## Calculated band gaps for a set of crystals that contain germanium

The following table reports calculated values of the band gaps for 11 crystals that contain germanium, obtained at the PBE level in GPAW 26.7.0. Structural relaxation preceded the calculations and was performed with PBEsol. The mean atomic mass requires no calculation, since it is fixed by the formula of each crystal.

```
crystal      structure  band gap (eV)  mean atomic mass (u)
Si6GeSnO16          C2          4.006                 25.66
GeO2            P3_221          3.478                 34.88
SiGeO4            Pmmm          2.979                 27.45
MgGeO3            Cmcm          2.670                 28.99
GePb2O6             C2          0.301                 64.78
Si20Ge2SnPb         P1          0.174                 43.04
Ge3SnSe3S         Pmm2          0.000                 75.70
AuPtGe5Sn3          P1          0.000                111.13
ZrPt3Si3Ge          Pm          0.000                104.17
Mn3GaCo3Ge        P4mm          0.000                 60.50
NiPd2PtGe4          Pm          0.000                 94.64
```

On the whole, the band gap and the mean atomic mass move in opposite directions: where the band gap is larger, the mean atomic mass is usually lower. One departure from the trend concerns GeO2 and SiGeO4. Although the band gap of GeO2 is larger, at 3.478 eV compared with 2.979 eV, its mean atomic mass is higher, 34.88 u against 27.45 u. The 5 crystals that contain oxygen have a mean band gap of 2.687 eV, compared with 0.029 eV for the remainder.